This table covers 12 crystals of space group Pmn2_1 that contain silicon. For each, it gives the Young's modulus, density, minimum optical phonon frequency and maximum zone-centre phonon frequency without LO shift. We calculated them with SevenNet-0 in SevenNet 0.13.0.

```json
[
  {"crystal": "Pt2SiGe", "Young's modulus (GPa)": 51.37, "density (g/cm³)": 12.48, "min. optical phonon at Γ (cm⁻¹)": 11.81, "max. phonon at Γ, no LO shift (cm⁻¹)": 362.15},
  {"crystal": "PtIrSi2", "Young's modulus (GPa)": 95.07, "density (g/cm³)": 12.27, "min. optical phonon at Γ (cm⁻¹)": 34.34, "max. phonon at Γ, no LO shift (cm⁻¹)": 332.50},
  {"crystal": "Ti2Pt2SiGe", "Young's modulus (GPa)": 58.90, "density (g/cm³)": 10.47, "min. optical phonon at Γ (cm⁻¹)": 36.27, "max. phonon at Γ, no LO shift (cm⁻¹)": 366.84},
  {"crystal": "Pd4SiGe", "Young's modulus (GPa)": 57.57, "density (g/cm³)": 9.68, "min. optical phonon at Γ (cm⁻¹)": 40.29, "max. phonon at Γ, no LO shift (cm⁻¹)": 310.49},
  {"crystal": "PtRuRe2Si2", "Young's modulus (GPa)": 42.51, "density (g/cm³)": 14.20, "min. optical phonon at Γ (cm⁻¹)": 43.11, "max. phonon at Γ, no LO shift (cm⁻¹)": 378.93},
  {"crystal": "Pd2SiGe", "Young's modulus (GPa)": 70.46, "density (g/cm³)": 8.29, "min. optical phonon at Γ (cm⁻¹)": 62.25, "max. phonon at Γ, no LO shift (cm⁻¹)": 318.11},
  {"crystal": "Mo2SiC", "Young's modulus (GPa)": 131.07, "density (g/cm³)": 7.45, "min. optical phonon at Γ (cm⁻¹)": 64.56, "max. phonon at Γ, no LO shift (cm⁻¹)": 694.24},
  {"crystal": "CoIrSi2", "Young's modulus (GPa)": 140.38, "density (g/cm³)": 9.72, "min. optical phonon at Γ (cm⁻¹)": 80.87, "max. phonon at Γ, no LO shift (cm⁻¹)": 383.01},
  {"crystal": "HfNiSi2", "Young's modulus (GPa)": 118.52, "density (g/cm³)": 8.62, "min. optical phonon at Γ (cm⁻¹)": 83.77, "max. phonon at Γ, no LO shift (cm⁻¹)": 380.02},
  {"crystal": "Ni2SiGe", "Young's modulus (GPa)": 87.50, "density (g/cm³)": 7.02, "min. optical phonon at Γ (cm⁻¹)": 91.53, "max. phonon at Γ, no LO shift (cm⁻¹)": 339.49},
  {"crystal": "NiRuSi2", "Young's modulus (GPa)": 144.31, "density (g/cm³)": 6.87, "min. optical phonon at Γ (cm⁻¹)": 97.05, "max. phonon at Γ, no LO shift (cm⁻¹)": 366.81},
  {"crystal": "ZrTiSi2", "Young's modulus (GPa)": 164.65, "density (g/cm³)": 4.95, "min. optical phonon at Γ (cm⁻¹)": 119.82, "max. phonon at Γ, no LO shift (cm⁻¹)": 370.67}
]
```

The Young's modulus tends to follow the minimum optical phonon frequency. When the minimum optical phonon frequency is higher, the Young's modulus is mostly higher. PtRuRe2Si2 and PtIrSi2 break the pattern. The minimum optical phonon frequency is 43.11 cm⁻¹ for PtRuRe2Si2 and 34.34 cm⁻¹ for PtIrSi2. The Young's modulus is 42.51 GPa for PtRuRe2Si2 and 95.07 GPa for PtIrSi2, so that of PtRuRe2Si2 is lower. The Young's modulus ranges from 42.51 GPa for PtRuRe2Si2 to 164.65 GPa for ZrTiSi2.